Calculation of formation energy and lattice parameter a for crystals of space group Pa-3 that contain selenium

Below, 8 crystals of space group Pa-3 that contain selenium are listed together with their formation energy and lattice parameter a, which were obtained from PBE calculations in GPAW 26.7.0. The mean atomic mass is included for reference and follows from the formula rather than from the calculations.

```
crystal  formation energy (eV/atom)  a (Å)  mean atomic mass (u)
CoSe2                         -0.27  5.832                  72.3
OsSe2                         -0.18  6.003                 116.1
RhSe2                         -0.39  6.097                  87.0
CuSe2                         -0.09  6.171                  73.8
PdSe2                         -0.25  6.268                  88.1
ZnSe2                         -0.33  6.354                  74.4
HgSe2                         -0.04  6.858                 119.5
SnSe2O6                       -1.03  8.364                  41.4
```

For SnSe2O6 a lattice parameter a of 8.364 Å was obtained, the largest in the set, and for CoSe2 one of 5.832 Å, the smallest. In this set, the lattice parameter a and the formation energy appear to be unrelated.